### Defect formation energy and maximum shift of a host atom across a set of phosphorus interstitials in crystals that contain phosphorus

This section collects the defect formation energy and maximum shift of a host atom of 10 phosphorus interstitials in crystals that contain phosphorus. Every value was obtained from PET-OMat-S calculations carried out in UPET 0.3.1.

| crystal | crystal structure | defect | defect formation energy (eV) | max. shift of a host atom (Å) |
|---|---|---|---|---|
| Ga4AsP3 | P-4m2 | P interstitial, cell of 33 atoms | 3.1 | 0.8 |
| GaAlP2 | P-4m2 | P interstitial, cell of 33 atoms | 3.1 | 1.1 |
| Al2Ga5As6P | R3m | P interstitial, cell of 43 atoms | 2.9 | 0.8 |
| Al3As2P | Cm | P interstitial, cell of 37 atoms | 2.9 | 1.1 |
| In6AsP5 | C222 | P interstitial, cell of 25 atoms | 2.5 | 1.2 |
| InP3 | R-3m | P interstitial, cell of 33 atoms | 2.3 | 0.8 |
| AlGa3SbAs2P | Cm | P interstitial, cell of 33 atoms | 2.2 | 0.7 |
| AgP2 | P2_1/c | P interstitial, cell of 25 atoms | 2.1 | 1.5 |
| MnPt5P | P4/mmm | P interstitial, cell of 29 atoms | 1.6 | 0.3 |
| In2SbP | R3m | P interstitial, cell of 29 atoms | 1.5 | 1.8 |

The defect formation energy and the maximum shift of a host atom do not appear to be related in any consistent way for these crystals.

All defects considered here are neutral. Their energies are given for atoms exchanged with the pure elements.